For 13 crystals that contain chlorine, the band gap and formation energy were calculated with PBE using VASP. The results are tabulated below.

| crystal | band gap (eV) | formation energy (eV/atom) |
|---|---|---|
| Li2PH2Cl (Pm) | 0.00 | −0.6350 |
| CsInCl3 (P6_3/mmc) | 0.00 | −1.3347 |
| Ag2Hg2BrCl3 (Pmm2) | 0.00 | −0.3749 |
| Ag6BrClO2 (P4/mmm) | 0.00 | −0.1319 |
| Zr2Pb2N3Cl3 (Pmm2) | 0.00 | −0.6521 |
| CdHgAsCl (R3m) | 0.00 | −0.2755 |
| ZnGaS2Cl (P2/m) | 0.85 | −0.5233 |
| TiBrCl (P4/nmm) | 0.87 | −1.0286 |
| Ba2NCl (R-3m) | 1.12 | −1.3131 |
| Li2AgCl3 (C2/m) | 2.98 | −1.3570 |
| Na5Br4Cl (I4/mmm) | 4.16 | −1.6808 |
| LaLuCl2O2 (Imma) | 4.47 | −3.0618 |
| Li2ClF (P3m1) | 5.24 | −2.3270 |

- CsInCl3 and Li2AgCl3 had nearly the same formation energy (−1.3347 eV/atom and −1.3570 eV/atom) but clearly different band gaps (0.00 eV and 2.98 eV).
- In general, the band gap was smaller where the formation energy was higher.
- An exception appeared between ZnGaS2Cl and CsInCl3. The formation energy was −0.5233 eV/atom for ZnGaS2Cl and −1.3347 eV/atom for CsInCl3, but the band gap was 0.85 eV and 0.00 eV, so the band gap of ZnGaS2Cl was larger.

Band gaps calculated with PBE are usually smaller than measured ones.